### Computed volume per atom and band gap of selected crystals that contain calcium

The volume per atom and band gap in this table were calculated for 15 crystals that contain calcium with PBEsol. The calculations were run in VASP 6.6.1.

\begin{tabular}{lrrr}
\hline
crystal & structure & volume per atom (Å³) & band gap (eV) \\
\hline
CaIn & CsCl type & 27.4 & 0.0 \\
CaZn2Cu3 & Cmmm & 15.4 & 0.0 \\
BaCaTiNbO6 & Pmmm & 12.6 & 0.0 \\
Ca2AgPb & Amm2 & 27.5 & 0.0 \\
CaNiCl5 & C2/c & 22.1 & 0.0 \\
Ca3SnO & Pm-3m & 21.8 & 0.0 \\
CaFe4Sb12 & Im-3 & 21.9 & 0.0 \\
Ca2Si3Pb3 & P-4m2 & 23.2 & 0.0 \\
Ca2In2O5 & Ima2 & 14.1 & 1.0 \\
CaSnO3 & I4/mcm & 12.6 & 2.3 \\
CaZrTiPbO6 & Amm2 & 12.9 & 2.6 \\
Sr2CaWO6 & Fm-3m & 14.0 & 2.8 \\
CaSb2O6 & P-31m & 13.4 & 2.8 \\
Ca2Nb2O7 & Cmc2\_1 & 12.9 & 2.9 \\
CaF2 & Pnma & 12.2 & 7.7 \\
\hline
\end{tabular}

As a rule, though with some exceptions, the crystals with the larger volumes per atom have the smaller band gaps. Not every pair follows the pattern. For Ca2In2O5 and BaCaTiNbO6, the volumes per atom are 14.1 Å³ and 12.6 Å³, so Ca2In2O5 has the larger volume per atom, yet the band gaps are 1.0 eV and 0.0 eV, and the band gap of Ca2In2O5 is the larger one.